Formation energy and volume per atom for a set of crystals that contain nitrogen

For 13 crystals that contain nitrogen, the table gives formation energy and volume per atom. The values come from PBEsol calculations that I run in VASP 6.6.1. I include the mean atomic mass for comparison, but it comes straight from the formula, not from the calculations.

```
crystal      structure  formation energy (eV/atom)  volume per atom (Å³)  mean atomic mass (u)
Zr3CN2        P6_3/mmc                     -1.5309                 12.13                 52.28
HfTi3TaN5          R3m                     -1.7810                  9.98                 57.31
MoN             P6_3mc                     -0.6408                  9.84                 54.98
ZrHf2Ti5N4        Amm2                     -1.4309                 13.26                 61.96
Sc3HfN4          Pm-3m                     -2.1396                 11.15                 46.17
RuMoCN           P-6m2                      0.1622                  9.87                 55.76
In4PN3           P-43m                      0.0570                 17.69                 66.53
TiTaWN3            P-6                     -1.2136                 10.60                 75.78
Sc2InN3           Pmmm                     -1.2994                 11.68                 41.13
Hf2TiV2N5         Immm                     -1.6113                  9.90                 57.68
La4B2NO4            Cm                     -2.3093                 14.13                 59.57
Al3In3As2N4       P3m1                     -0.2760                 16.71                 52.61
Hf4SiN3       P6_3/mmc                     -1.6263                 12.90                 98.01
```

I see no clear relation between the volume per atom and the mean atomic mass in this table. Of all the crystals here, In4PN3 comes out with the largest volume per atom (17.69 Å³), while MoN has the smallest (9.84 Å³). This kind of calculation leaves open whether each of these crystals can be made, and a few of them exist only on paper.